## Crystals of four elements: elastic constant C33 and elastic constant C13

Each row gives one of 10 crystals of four elements, with the elastic constant C33 and elastic constant C13 calculated with PET-OMAD-S in UPET.

```
crystal     structure  C33 (GPa)  C13 (GPa)
CsKMgTe2        P-4m2      37.54       15.1
Li6InAuS4         R-3      65.92       16.2
Sc2CuAgS4       I-42m      73.32       63.3
Cd8Te3Se4S       P3m1      78.30       33.0
MgCd3Se2S2       P3m1      82.08       39.1
Ba2ZrTiSe6      P-3m1      82.76       15.1
Ga6Sb2AsP3       P3m1     129.34       34.4
AlInSbN          P3m1     139.64       41.7
YAl2GaN4        P-42m     215.10      139.2
Si5GeSnC5          R3     347.71       71.3
```

As a rule, the elastic constant C13 is higher where the elastic constant C33 is higher, with some exceptions. One exception is Ba2ZrTiSe6. It has a higher elastic constant C33 than Sc2CuAgS4, 82.76 GPa against 73.32 GPa, but a lower elastic constant C13, 15.1 GPa against 63.3 GPa. Crystals that contain sulfur, 4 in number, average 74.91 GPa in elastic constant C33. The remaining ones average 158.68 GPa.